## Computed volume per atom and density for crystals of space group P-3m1 that contain iodine

Using PBE in VASP 6.6.1, we calculated the volume per atom and density of 11 crystals of space group P-3m1 that contain iodine, and the results are collected in the table below. The mean atomic mass in the table is not a calculated result, but follows directly from each formula.

| crystal | mean atomic mass (u) | volume per atom (Å³) | density (g/cm³) |
|---|---|---|---|
| Pt3I2 | 167.81 | 21.97 | 12.7 |
| W2I3 | 149.68 | 26.41 | 9.4 |
| Au2I3 | 154.93 | 32.76 | 7.9 |
| Hf2I3 | 147.54 | 32.60 | 7.5 |
| Tl3I2 | 173.39 | 45.00 | 6.4 |
| Ag2I3 | 119.29 | 32.62 | 6.1 |
| Y2I3 | 111.70 | 33.08 | 5.6 |
| As2I3 | 106.11 | 35.14 | 5.0 |
| Cd3I2 | 118.21 | 42.52 | 4.6 |
| NaAg2I3 | 103.24 | 38.95 | 4.4 |
| Sr2I | 100.71 | 45.82 | 3.6 |

On the whole, crystals with a larger volume per atom have a lower density, though the rule is not strict. The comparison of Tl3I2 with As2I3 goes against the trend. With 45.00 Å³ to 35.14 Å³, Tl3I2 has the larger volume per atom, but with 6.4 g/cm³ to 5.0 g/cm³, its density is the higher of the two. The mean atomic mass explains why Tl3I2 beats As2I3 on density despite its larger volume per atom. At 173.39 u against 106.11 u, the heavier atoms more than make up for the room they occupy. Sr2I has the largest volume per atom in the table, 45.82 Å³, and Pt3I2 the smallest volume per atom, 21.97 Å³.